Table of band gaps for crystals that contain phosphorus

Below you find the band gaps of 16 crystals that contain phosphorus. None of these values were measured. They were calculated with PBE+D3(BJ) in VASP. Keep in mind how the structures were prepared. They were relaxed earlier with PBE. Note the mean atomic mass in the table. It depends only on the formula and is not a calculation result.

| crystal | band gap (eV) | mean atomic mass (u) |
|---|---|---|
| AlPO4 (I-4) | 5.65 | 20 |
| AsPO5 (Cc) | 2.81 | 27 |
| Al2AsP (P3m1) | 1.71 | 40 |
| AlGa2P3 (Imm2) | 1.68 | 43 |
| Mg3P2 (Ia-3) | 1.60 | 27 |
| Al3Ga2As2P3 (Cm) | 1.55 | 46 |
| Al2BAs2P (I-4m2) | 0.83 | 41 |
| Ga3As2P (P3m1) | 0.52 | 65 |
| Al6Sb3AsP2 (Cm) | 0.37 | 55 |
| K4P3 (Cmcm) | 0.00 | 36 |
| GaInP2 (R-3m) | 0.00 | 62 |
| Al4AsPTe3 (P-6m2) | 0.00 | 66 |
| AlGaPN (R3m) | 0.00 | 35 |
| AlInSbP (P3m1) | 0.00 | 74 |
| In2AsP (P3m1) | 0.00 | 84 |
| In8P3N5 (P3m1) | 0.00 | 68 |

Let us compare averages. The 4 crystals that contain indium have a mean band gap of 0.00 eV. The rest have a mean band gap of 1.39 eV. A pattern appears when we sort by band gap. As the band gap becomes larger, the mean atomic mass mostly becomes lower. Some crystals may break the pattern. Be careful with this trend. For Al3Ga2As2P3, the band gap is 1.55 eV and the mean atomic mass is 46 u. For AlGaPN, the band gap is 0.00 eV and the mean atomic mass is 35 u. Here the larger band gap comes with a mean atomic mass that is higher.